Density of states near the Fermi level and maximum shift of a host atom in point defects in crystals that contain niobium

This entry collects density of states near the Fermi level and maximum shift of a host atom for 15 point defects in crystals that contain niobium. None of the values is measured: I calculated all of them in VASP with PBE.

<table>
<tr><th>crystal</th><th>crystal structure</th><th>defect</th><th>DOS within 0.4 eV of the Fermi level (states/eV per atom)</th><th>max. shift of a host atom (Å)</th></tr>
<tr><td>Ba2TiNbO6</td><td>P4/mmm</td><td>Ba vacancy, cell of 29 atoms</td><td>0.12</td><td>0.2</td></tr>
<tr><td>Nb5Sb4</td><td>I4/m</td><td>O interstitial, cell of 28 atoms</td><td>0.52</td><td>0.3</td></tr>
<tr><td>TaNbN2</td><td>Pm</td><td>Nb vacancy (site 2 of 3), cell of 23 atoms</td><td>0.30</td><td>0.1</td></tr>
<tr><td>Ta2NbN3</td><td>P-6m2</td><td>Nb-on-Ta antisite, cell of 24 atoms</td><td>0.09</td><td>0.0</td></tr>
<tr><td>NbH2</td><td>fluorite</td><td>H vacancy, cell of 47 atoms</td><td>0.36</td><td>0.0</td></tr>
<tr><td>Nb2WCN2</td><td>P3m1</td><td>W vacancy, cell of 23 atoms</td><td>0.37</td><td>0.1</td></tr>
<tr><td>Nb3CN2</td><td>P-6m2</td><td>N interstitial, cell of 25 atoms</td><td>0.24</td><td>0.4</td></tr>
<tr><td>TiTaNbC3</td><td>P3m1</td><td>Nb-on-Ti antisite, cell of 24 atoms</td><td>0.34</td><td>0.0</td></tr>
<tr><td>NbW2Mo</td><td>C2/m</td><td>Nb-on-Mo antisite, cell of 32 atoms</td><td>0.48</td><td>0.0</td></tr>
<tr><td>TiNbRu2</td><td>P4/mmm</td><td>Ru-on-Ti antisite, cell of 32 atoms</td><td>0.87</td><td>0.1</td></tr>
<tr><td>TaNb3</td><td>Fm-3m</td><td>Ta vacancy, cell of 31 atoms</td><td>1.26</td><td>0.1</td></tr>
<tr><td>TaNbAl6</td><td>C2/m</td><td>Nb-on-Al antisite (next to 8 Al, 1 Nb and 3 Ta), cell of 24 atoms</td><td>0.33</td><td>0.1</td></tr>
<tr><td>TiTa2NbAl12</td><td>Pmmm</td><td>Nb-on-Al antisite (site 5 of 6), cell of 32 atoms</td><td>0.31</td><td>0.1</td></tr>
<tr><td>TaNbCN</td><td>R3m</td><td>Ta-on-Nb antisite, cell of 28 atoms</td><td>0.31</td><td>0.0</td></tr>
<tr><td>NbAlWC</td><td>P-6m2</td><td>Al vacancy (next to 6 Al and 6 Nb), cell of 31 atoms</td><td>0.48</td><td>0.1</td></tr>
</table>

Sorting the crystals by density of states near the Fermi level brings no clear order into their maximum shift of a host atom.